Calculated volume per atom, formation energy, Fermi velocity and maximum atomic spin moment of crystals that contain chromium

All values in the table were calculated with rev-vdW-DF2 using VASP 6.6.1. They cover the volume per atom, formation energy, Fermi velocity and maximum atomic spin moment of 9 crystals that contain chromium.

| crystal | structure | volume per atom (Å³) | formation energy (eV/atom) | mean Fermi velocity (×10⁵ m/s) | max. spin moment of an atom (μB) |
|---|---|---|---|---|---|
| CrCdO2 | P4/mmm | 12.13 | -1.219 | 2.353 | 2.86 |
| CrS2 | CdI2 type | 16.75 | -0.690 | 2.702 | 2.30 |
| CrSe2 | CdI2 type | 19.78 | -0.442 | 3.725 | 2.48 |
| CrTeSe | P3m1 | 22.64 | -0.302 | 4.307 | 2.58 |
| CrFeSe2 | P-4m2 | 18.69 | -0.276 | 2.794 | 1.64 |
| CrAsBr | P3m1 | 21.79 | -0.224 | 1.916 | 2.45 |
| CrTe2 | P-3m1 | 25.20 | -0.152 | 5.170 | 2.67 |
| CrCuTe2 | P-4m2 | 24.42 | 0.013 | 3.248 | 3.01 |
| CrCuIN | R3m | 17.57 | 0.056 | 2.464 | 3.00 |

Crystals with a higher Fermi velocity tend to have a larger volume per atom as well. Compare CrS2 and CrAsBr: Fermi velocity 2.702 ×10⁵ m/s and 1.916 ×10⁵ m/s, volume per atom 16.75 Å³ and 21.79 Å³. Despite the higher Fermi velocity, CrS2 has the smaller volume per atom. CrTe2 has the highest Fermi velocity in the table (5.170 ×10⁵ m/s), and CrAsBr has the lowest Fermi velocity (1.916 ×10⁵ m/s).